# Debye temperature and density of crystals that contain phosphorus

The table lists Debye temperature and density for 12 crystals that contain phosphorus, calculated with PET-OMAD-S in UPET 0.3.1.

```
crystal       structure  elastic Debye temperature (K)  density (g/cm³)
Al3Ga2BP6          P3m1                            474              3.1
Al2AsP            P-4m2                            422              3.1
Al3GaSb2AsP          Pm                            314              4.2
AlIn4P5             R3m                            313              4.4
Al2B4Sb2As3P         Cm                            443              4.7
AlGa3InAs3P2         Cm                            324              4.7
Sc4Sb3P           Pm-3m                            320              5.2
Ga7Sb3As2P2          P1                            297              5.2
In4SbAsP2            Cm                            237              5.3
In2B2SbAs2P          C2                            349              5.7
CdHgAs2P2            C2                            208              6.2
GaTlAsP             R3m                            247              6.3
```

In general, where the Debye temperature is higher, the density is lower. In2B2SbAs2P and AlIn4P5 deviate from this tendency. In2B2SbAs2P has the higher Debye temperature of the two (349 K against 313 K), yet its density is higher than that of AlIn4P5 (5.7 g/cm³ against 4.4 g/cm³). Mean density: 4.0 g/cm³ for the 6 crystals that contain aluminium, 5.7 g/cm³ for the remaining crystals.